### Calculated volume per atom, density and density of states near the Fermi level of crystals that contain tantalum

This table gives calculated values of volume per atom, density and density of states near the Fermi level for 14 crystals that contain tantalum. The calculations were done with PBEsol in SIESTA 5.4.2. Only the mean atomic mass column was not calculated in this way: it is taken from the formula.

| crystal | structure | volume per atom (Å³) | density (g/cm³) | DOS within 0.2 eV of the Fermi level (states/eV per atom) | mean atomic mass (u) |
|---|---|---|---|---|---|
| TiTaC2 | P4/mmm | 10.52 | 9.98 | 0.29 | 63 |
| TiTa2VC4 | P4/mmm | 10.30 | 10.26 | 0.39 | 64 |
| TiTaN2 | Imm2 | 10.15 | 10.51 | 0.65 | 64 |
| Ta3VC4 | Pm-3m | 10.52 | 12.66 | 0.42 | 80 |
| TaCo6W | P4/mmm | 11.35 | 13.14 | 0.95 | 90 |
| TaSbS2 | P-6m2 | 20.55 | 7.41 | 0.30 | 92 |
| TaSiGe | Fdd2 | 15.23 | 10.24 | 0.33 | 94 |
| TaGa3 | Cu3Au type | 15.82 | 10.24 | 0.64 | 98 |
| Sr2LaTaAs4 | C2/m | 25.64 | 6.43 | 0.21 | 99 |
| Ta2Co3Mo3 | Amm2 | 14.09 | 12.18 | 1.23 | 103 |
| TaVRu2 | P4/mmm | 14.35 | 12.55 | 0.95 | 109 |
| TaNbAgMo3 | Cmm2 | 16.31 | 11.36 | 0.80 | 112 |
| HfTaSi | P3_212 | 17.29 | 12.40 | 0.69 | 129 |
| Ti2TaW3 | P3m1 | 16.08 | 14.25 | 1.06 | 138 |

The density of states near the Fermi level ranges from 0.21 states/eV per atom for Sr2LaTaAs4 up to 1.23 states/eV per atom for Ta2Co3Mo3. As a rule, crystals with a higher density also have a higher density of states near the Fermi level, though there are exceptions. Not every pair follows this. The density of states near the Fermi level of Ta3VC4 (0.42 states/eV per atom) is lower than that of TaNbAgMo3 (0.80 states/eV per atom), even though Ta3VC4 has a higher density, 12.66 g/cm³ against 11.36 g/cm³. The mean density of states near the Fermi level is 0.37 states/eV per atom for the 3 crystals that contain carbon, and 0.71 states/eV per atom for those that do not.